We calculate the effective hole mass and band gap of 9 crystals that contain sulfur with vdW-DF-C09, using SIESTA 5.4.2, and collect the results below. These calculations use structures previously relaxed with PBEsol. The calculations do not produce the mean atomic mass. The formula determines it.

```
crystal     structure  hole mass (mₑ)  band gap (eV)  mean atomic mass (u)
K2S              Pnma             1.8           2.39                  36.8
Rb2S             Pnma             1.6           2.06                  67.7
LaLuMgS4         I4mm             0.7           1.57                  66.6
Na2S             Pnma             0.7           2.23                  26.0
Li2S             Pnma             0.7           3.85                  15.3
MgZn4Se4S         R3m             0.3           1.63                  63.4
Zn5Te4S           R3m             0.2           0.68                  86.9
Cd6TeSe3S2         Cm             0.2           0.70                  91.9
Cd6Te2Se3S         Cm             0.2           0.57                  99.9
```

- Crystals with a higher mean atomic mass mostly have a smaller band gap.
- Compare K2S and Na2S. The mean atomic mass of K2S is higher, 36.8 u against 26.0 u, yet its band gap of 2.39 eV is larger than the 2.23 eV of Na2S.
- The band gap ranges from 0.57 eV for Cd6Te2Se3S up to 3.85 eV for Li2S.
- The mean band gap is 0.65 eV over the 3 crystals that contain tellurium and 2.29 eV over the others.